The 14 nickel-doped crystals in the table below were treated with r2SCAN+rVV10 in the unnamed plane-wave code, and their calculated substitution energy and density of states near the Fermi level are listed.

```
crystal	crystal structure	defect	substitution energy (eV)	DOS within 0.4 eV of the Fermi level (states/eV per atom)
LuRu2Si2	I4/mmm	Ni-doped, cell of 25 atoms	2.65	0.550
WSi2	I4/mmm	Ni-doped, cell of 27 atoms	2.10	0.151
Nb3Pt	Pm-3n	Ni-doped, cell of 32 atoms	1.55	1.042
PtSn2	fluorite	Ni-doped, cell of 24 atoms	0.95	0.333
FePt3	P4/mmm	Ni-doped, cell of 32 atoms	0.92	0.757
Al4RhRu3	Im-3m	Ni-doped, cell of 32 atoms	0.75	0.610
PtMo3	Pm-3n	Ni-doped, cell of 32 atoms	0.60	0.961
RhMo	R-3m	Ni-doped, −1% biaxial strain in the (0001) plane, cell of 32 atoms	0.51	0.915
AlPt3	I4/mcm	Ni-doped, cell of 32 atoms	0.46	0.522
Cu3Au	Cu3Au type	Ni-doped, cell of 32 atoms	0.15	0.303
ThAl2	cubic Laves	Ni-doped, cell of 24 atoms	0.10	0.767
CuPt7	Fm-3m	Ni-doped, cell of 32 atoms	-0.05	1.113
TiCoSi	P-62m	Ni-doped, cell of 27 atoms	-0.24	0.624
CoSi2	fluorite	Ni-doped, cell of 24 atoms	-0.25	0.280
```

Ni-doped LuRu2Si2 shows the highest substitution energy (2.65 eV) and Ni-doped CoSi2 the lowest (-0.25 eV). For the crystals in the table, the substitution energy and the density of states near the Fermi level appear to be unrelated. The defects are neutral, and their energies are for atoms exchanged with the pure elements.